Calculated defect formation energy, maximum shift of a host atom and maximum atomic spin moment for point defects in crystals that contain oxygen

The table lists defect formation energy, maximum shift of a host atom and maximum atomic spin moment for 8 point defects in crystals that contain oxygen, calculated with r2SCAN in the unnamed code.

```
crystal     crystal structure                                      defect  defect formation energy (eV)  max. shift of a host atom (Å)  max. spin moment of an atom (μB)
Mg2VO3                   Immm   O vacancy (site 2 of 2), cell of 47 atoms                         6.447                          0.108                               2.3
Ba3ZrSn2O9              P-3m1  Ba vacancy (site 2 of 2), cell of 44 atoms                         9.818                          0.125                               0.1
Sr2AlMoO6               Fm-3m         Al-on-Mo antisite, cell of 40 atoms                        −2.956                          0.134                               0.2
Li2TaNbO6                  R3         Li-on-Ta antisite, cell of 40 atoms                        13.262                          0.210                               0.9
Al3InO6                    R3                In vacancy, cell of 39 atoms                         8.286                          0.276                               0.6
Mg2ZnHgO4                Amm2                Mg vacancy, cell of 31 atoms                         8.137                          0.507                               0.3
Li2SiO3                Cmc2_1         Li-on-Si antisite, cell of 48 atoms                        10.326                          0.567                               1.0
SiO2                     Ima2                Si vacancy, cell of 47 atoms                         7.564                          0.777                               0.7
```

The maximum shift of a host atom ranges from 0.108 Å for the O vacancy in Mg2VO3 to 0.777 Å for the Si vacancy in SiO2. Defect formation energy and maximum shift of a host atom look unrelated across these entries.

The defects carry no charge. Each energy assumes atoms are exchanged with the pure elements.